## Values of transverse speed of sound, bulk modulus, density and mean nearest-neighbour distance for crystals of space group P2/m

The transverse speed of sound, bulk modulus, density and mean nearest-neighbour distance shown here for 10 crystals of space group P2/m come from PET-OMat-S calculations run in UPET.

| crystal | transverse speed of sound (km/s) | bulk modulus (GPa) | density (g/cm³) | mean nearest-neighbour distance (Å) |
|---|---|---|---|---|
| CaY2Te2Se2 | 2.226 | 36 | 4.666 | 2.9264 |
| BaSrMg4Sb4 | 2.383 | 37 | 4.197 | 3.0113 |
| Co2AgPd | 2.410 | 147 | 9.921 | 2.6938 |
| YSc2InN4 | 4.388 | 173 | 5.712 | 2.2962 |
| Co5Cu | 3.029 | 180 | 9.007 | 2.4592 |
| ScAl2In3N6 | 4.044 | 182 | 6.427 | 2.1913 |
| Co4NiCu2Ir | 2.772 | 188 | 10.886 | 2.5167 |
| Sc2AlInN4 | 4.606 | 194 | 5.343 | 2.1952 |
| ZrHf2WN4 | 2.991 | 278 | 12.544 | 2.2322 |
| Ta8NbWC10 | 3.553 | 323 | 13.713 | 2.2267 |

Ta8NbWC10 comes out on top for bulk modulus with 323 GPa, while CaY2Te2Se2 sits at the bottom with 36 GPa. In most cases, the crystals with a larger mean nearest-neighbour distance show a lower bulk modulus. Not every pair fits. The mean nearest-neighbour distance of ZrHf2WN4 is larger than that of ScAl2In3N6 (2.2322 Å against 2.1913 Å), and still the bulk modulus of ZrHf2WN4 is higher (278 GPa against 182 GPa). Sc2AlInN4 and Ta8NbWC10 have nearly the same mean nearest-neighbour distance (2.1952 Å and 2.2267 Å), but clearly different values of bulk modulus: 194 GPa and 323 GPa.

Not all of these crystals are necessarily possible to make. Calculations of this kind can't tell, and some of them exist only on paper.